## Crystals that contain arsenic: formation energy, density and mean nearest-neighbour distance

This screening covers 17 crystals that contain arsenic. For each crystal, the formation energy, density and mean nearest-neighbour distance were computed at the PET-MAD-S 1.6 level using UPET.

| crystal | formation energy (eV/atom) | density (g/cm³) | mean nearest-neighbour distance (Å) |
|---|---|---|---|
| KSr2AsCl2 (P-6m2) | −1.97 | 3.14 | 3.1316 |
| Al12Sb3As8P (Cm) | −0.51 | 3.77 | 2.4729 |
| AlGa3AsP3 (P3m1) | −0.54 | 4.00 | 2.3787 |
| Sr2ZnAs2 (I4/mmm) | −1.06 | 4.10 | 2.6049 |
| Al3InAs4 (Amm2) | −0.54 | 4.25 | 2.4766 |
| Mg2GeSnAs4 (I-4) | −0.37 | 4.26 | 2.5119 |
| Ga5AsP4 (R3m) | −0.50 | 4.39 | 2.3664 |
| In5As2P3 (R3m) | −0.37 | 5.07 | 2.5769 |
| AlGaIn2As4 (P3m1) | −0.42 | 5.07 | 2.5210 |
| ScAlIn4As5N (P3m1) | −0.43 | 5.08 | 2.4460 |
| Al2BiAs (R3m) | −0.23 | 5.12 | 2.5443 |
| AlGa3In2As6 (C2) | −0.43 | 5.14 | 2.4943 |
| CdSiSbAs (I2_12_12_1) | −0.07 | 5.17 | 2.5152 |
| Ga3InAs4 (P-4m2) | −0.41 | 5.35 | 2.4876 |
| GaB2As3 (Cmc2_1) | −0.11 | 5.39 | 2.1431 |
| BiAs (zinc blende) | 0.35 | 6.37 | 2.8852 |
| MoAs2 (C2/m) | −0.30 | 7.91 | 2.5504 |

The formation energy of BiAs is the highest in this set, at 0.35 eV/atom. At the other end, KSr2AsCl2 has a formation energy of −1.97 eV/atom. There is a tendency for density and formation energy to move in the same direction. Crystals with a higher density mostly show a higher formation energy. Compare ScAlIn4As5N with Mg2GeSnAs4. The density is 5.08 g/cm³ for ScAlIn4As5N and 4.26 g/cm³ for Mg2GeSnAs4. The formation energy, however, is −0.43 eV/atom for ScAlIn4As5N and −0.37 eV/atom for Mg2GeSnAs4, so that of ScAlIn4As5N is lower.